A look at density and volume per atom across crystals that contain tantalum

We calculated density and volume per atom for 8 crystals that contain tantalum with PBE, using CP2K 2026.2, and put the results in the table below. Just to be clear, the mean atomic mass comes from the formula, not from the calculations.

| crystal | structure | density (g/cm³) | mean atomic mass (u) | volume per atom (Å³) |
|---|---|---|---|---|
| TaMo2 | I4/mmm | 12.457 | 124 | 16.567 |
| ZrTaSi2 | P4/mmm | 7.490 | 82 | 18.197 |
| TaWMo | P3m1 | 14.866 | 154 | 17.155 |
| ZrTa3Si4 | Pmm2 | 9.382 | 93 | 16.514 |
| Ta2NbB6 | R-3m | 10.412 | 58 | 9.208 |
| Ti3TaAl6Ni2 | P2/m | 5.571 | 50 | 14.998 |
| KLiTa2O6 | R3 | 6.612 | 50 | 12.655 |
| TaN | NiAs type | 15.026 | 97 | 10.772 |

The range of density runs from 5.571 g/cm³ for Ti3TaAl6Ni2 up to 15.026 g/cm³ for TaN. In most cases, a crystal with a higher mean atomic mass also has a higher density. TaMo2 and TaN don't follow the trend. The mean atomic mass of TaMo2 is 124 u, that of TaN 97 u, yet TaMo2 has the lower density: 12.457 g/cm³ against 15.026 g/cm³. Compare the volumes per atom: 16.567 Å³ for TaMo2 and 10.772 Å³ for TaN. That difference is the whole reason TaMo2 comes out less dense, even though its atoms weigh more.